The following table gives effective electron mass, minimum direct gap and effective hole mass for 13 crystals that contain indium. The values were obtained with GLLB-SC, as implemented in GPAW. All calculations start from structures relaxed with r2SCAN. The column with the mean atomic mass follows from the formula alone.

```
crystal,structure,mean atomic mass (u),electron mass (mₑ),minimum direct gap (eV),hole mass (mₑ)
InBr,Cmcm,97.4,0.26,2.22,0.354
InAlSb2,P3m1,96.3,0.06,0.90,0.134
InTlS2,R-3m,95.8,0.27,2.01,0.339
GaInCdSe4,I-4,87.5,0.15,2.23,0.354
AlInAs2,I-42d,72.9,0.08,1.63,0.188
ScAlGaInAs4,Pm,69.5,0.10,1.21,0.181
Al2InAs2P,I-4m2,58.3,0.15,2.26,0.260
Ga2InP3,P3m1,57.9,0.11,1.81,0.245
YScIn2N4,Cm,52.4,0.19,2.37,0.688
AlInP2,I-42d,50.9,0.37,2.90,0.314
InAlN2,Pca2_1,42.5,0.22,2.81,0.840
InBO3,R-3c,34.7,0.46,5.72,1.556
K3InF6,Fm-3m,34.6,0.77,10.23,1.581
```

Of the crystals listed, K3InF6 has the largest effective electron mass (0.77 mₑ) and InAlSb2 the smallest (0.06 mₑ). In general, the effective electron mass is larger where the minimum direct gap is larger. Al2InAs2P and InTlS2 run against this tendency. The minimum direct gap is 2.26 eV for Al2InAs2P and 2.01 eV for InTlS2, but the effective electron mass of Al2InAs2P, 0.15 mₑ, is smaller than that of InTlS2, 0.27 mₑ. InBr and YScIn2N4 form another exception. Although YScIn2N4 has the larger minimum direct gap of the two, at 2.37 eV compared with 2.22 eV, its effective electron mass of 0.19 mₑ is smaller than the 0.26 mₑ of InBr. Of the crystals in the table, 3 contain arsenic. Their mean effective electron mass is 0.11 mₑ, while the others average 0.29 mₑ.